The values of band gap and mean nearest-neighbour distance shown here for 8 crystals of space group P-43m come from revTPSS calculations carried out in VASP 6.6.1.

| crystal | band gap (eV) | mean nearest-neighbour distance (Å) |
|---|---|---|
| In4SbAs3 | 0.000 | 2.68 |
| SiSn7 | 0.000 | 2.71 |
| TaCu3S4 | 1.955 | 2.33 |
| Si5Ge3 | 0.438 | 2.38 |
| BeBi3PS4 | 0.592 | 2.42 |
| GaB3P4 | 0.348 | 2.05 |
| Hf3GeO8 | 4.444 | 1.96 |
| Cu3SbS4 | 0.000 | 2.40 |

The mean nearest-neighbour distance and the band gap run roughly against each other in this table, in that a larger mean nearest-neighbour distance usually comes with a smaller band gap. Comparing BeBi3PS4 and GaB3P4 shows an exception. The mean nearest-neighbour distance is larger for BeBi3PS4 (2.42 Å) than for GaB3P4 (2.05 Å). The band gap, however, is larger for BeBi3PS4 (0.592 eV) than for GaB3P4 (0.348 eV).